Results for films with (010) faces: ionisation energy, electron affinity and band gap

Below are 18 films with (010) faces with their ionisation energy, electron affinity and band gap. All values were calculated with HSE06@PBE using GPAW 26.7.0. All geometries were relaxed with PBE first, and the values here were calculated on those.

```json
[
  {"crystal": "Al2GaP3(010)", "crystal structure": "Cc", "film": "5.8 Å", "ionisation energy (eV)": 6.02, "electron affinity (eV)": 4.918, "band gap (eV)": 1.10},
  {"crystal": "Ge2TeS(010)", "crystal structure": "Cm", "film": "6.0 Å", "ionisation energy (eV)": 5.29, "electron affinity (eV)": 4.042, "band gap (eV)": 1.25},
  {"crystal": "In2O3(010)", "crystal structure": "Pbcn", "film": "8.4 Å", "ionisation energy (eV)": 7.64, "electron affinity (eV)": 6.115, "band gap (eV)": 1.52},
  {"crystal": "ZnCdHgTe3(010)", "crystal structure": "Imm2", "film": "11.4 Å", "ionisation energy (eV)": 5.51, "electron affinity (eV)": 3.949, "band gap (eV)": 1.56},
  {"crystal": "Zn3CdHg2Se6(010)", "crystal structure": "Cm", "film": "12.7 Å", "ionisation energy (eV)": 6.15, "electron affinity (eV)": 4.518, "band gap (eV)": 1.63},
  {"crystal": "Al2GaAs2P(010)", "crystal structure": "Imm2", "film": "18.0 Å", "ionisation energy (eV)": 5.67, "electron affinity (eV)": 3.980, "band gap (eV)": 1.69},
  {"crystal": "Cd3Te2Se(010)", "crystal structure": "Imm2", "film": "13.8 Å", "ionisation energy (eV)": 5.78, "electron affinity (eV)": 4.084, "band gap (eV)": 1.70},
  {"crystal": "AlGa3InAs5(010)", "crystal structure": "Cm", "film": "8.3 Å", "ionisation energy (eV)": 5.41, "electron affinity (eV)": 3.706, "band gap (eV)": 1.70},
  {"crystal": "Ag2GeS3(010)", "crystal structure": "Cmc2_1", "film": "10.6 Å", "ionisation energy (eV)": 6.44, "electron affinity (eV)": 4.441, "band gap (eV)": 2.00},
  {"crystal": "Al2GaIn2P5(010)", "crystal structure": "Cm", "film": "8.0 Å", "ionisation energy (eV)": 5.93, "electron affinity (eV)": 3.794, "band gap (eV)": 2.14},
  {"crystal": "Ga3InN4(010)", "crystal structure": "Cm", "film": "6.6 Å", "ionisation energy (eV)": 6.39, "electron affinity (eV)": 4.234, "band gap (eV)": 2.15},
  {"crystal": "Ag2S(010)", "crystal structure": "Cmcm", "film": "14.8 Å", "ionisation energy (eV)": 6.29, "electron affinity (eV)": 4.071, "band gap (eV)": 2.22},
  {"crystal": "ZnCdHgS3(010)", "crystal structure": "Cm", "film": "6.1 Å", "ionisation energy (eV)": 6.55, "electron affinity (eV)": 4.067, "band gap (eV)": 2.49},
  {"crystal": "GaAlN2(010)", "crystal structure": "Cm", "film": "4.8 Å", "ionisation energy (eV)": 6.32, "electron affinity (eV)": 3.580, "band gap (eV)": 2.74},
  {"crystal": "Zn4TeSeS2(010)", "crystal structure": "Cm", "film": "6.1 Å", "ionisation energy (eV)": 6.36, "electron affinity (eV)": 3.387, "band gap (eV)": 2.98},
  {"crystal": "YAl3N4(010)", "crystal structure": "Cm", "film": "6.6 Å", "ionisation energy (eV)": 5.23, "electron affinity (eV)": 2.120, "band gap (eV)": 3.11},
  {"crystal": "Al2O3(010)", "crystal structure": "Pnnm", "film": "9.7 Å", "ionisation energy (eV)": 8.81, "electron affinity (eV)": 3.903, "band gap (eV)": 4.91},
  {"crystal": "ZrHfO4(010)", "crystal structure": "–", "film": "10 Å, O at the surface", "ionisation energy (eV)": 8.22, "electron affinity (eV)": 3.087, "band gap (eV)": 5.13}
]
```

On the whole, a larger electron affinity goes along with a smaller band gap in this table. Ga3InN4(010) doesn't follow this tendency: its electron affinity is larger than that of ZnCdHgTe3(010) (4.234 eV against 3.949 eV), yet its band gap is larger (2.15 eV against 1.56 eV). The largest electron affinity in the table belongs to In2O3(010), at 6.115 eV, and the smallest electron affinity belongs to YAl3N4(010), at 2.120 eV.